I calculated the shear modulus, mean nearest-neighbour distance and density of 14 crystals of space group Cmmm with PET-MAD-S 1.6, using UPET 0.3.1, and the values are collected below.

| crystal | shear modulus (GPa) | mean nearest-neighbour distance (Å) | density (g/cm³) |
|---|---|---|---|
| WSiO4 | 188.27 | 1.81 | 8.21 |
| Cr2MoO9 | 108.74 | 1.81 | 3.56 |
| VGaO4 | 110.35 | 1.88 | 5.20 |
| NaAsF4 | 20.48 | 2.07 | 3.42 |
| WMoS2O2 | 95.08 | 2.13 | 7.22 |
| HfTa2C3 | 151.61 | 2.24 | 13.89 |
| Ca3PbF8 | 35.37 | 2.38 | 4.58 |
| Al6Cu2Ru | 37.14 | 2.51 | 4.43 |
| HfTiCu2Ge2 | 70.46 | 2.56 | 9.09 |
| TaSi | 88.70 | 2.57 | 11.04 |
| Al7Ru | 55.48 | 2.71 | 4.05 |
| TiMo3 | 76.78 | 2.72 | 8.79 |
| RbKSr2Cl6 | 10.28 | 2.96 | 2.53 |
| InAg2Sn | 13.60 | 3.09 | 8.90 |

Most crystals with a higher shear modulus have a smaller mean nearest-neighbour distance. One exception is TaSi: its shear modulus is higher than that of NaAsF4 (88.70 GPa against 20.48 GPa), yet its mean nearest-neighbour distance is larger (2.57 Å against 2.07 Å).